### Crystals of four elements, calculated band gaps

We calculated band gaps for 10 crystals of four elements with r2SCAN, using VASP. The table gives the results. The calculations use structures relaxed with PBE. Mean atomic masses are taken from the formulas, not from the calculations.

```
crystal     structure  band gap (eV)  mean atomic mass (u)
VCoNiSi6         I4mm          0.000                 37.45
TiSiSn2O8          Pm          2.023                 36.78
CsInSn2O6      P4/mmm          0.000                 58.11
K2TlAuI6       P4/mmm          0.000                124.09
VAu2CS          P-6m2          0.000                 97.79
Ga3InSbAs3       Pmm2          0.000                 83.81
Cs2SnPbBr6     P4/mmm          1.335                107.12
ZrTiZn2O6        C2/m          2.632                 36.58
Al4Ga3As6P         Cm          1.678                 56.97
Al4GaBN6           Cm          4.279                 22.71
```

In most cases, the mean atomic mass decreases as the band gap increases. One exception is Cs2SnPbBr6 compared with VCoNiSi6: its band gap is larger (1.335 eV against 0.000 eV), but its mean atomic mass is higher (107.12 u against 37.45 u).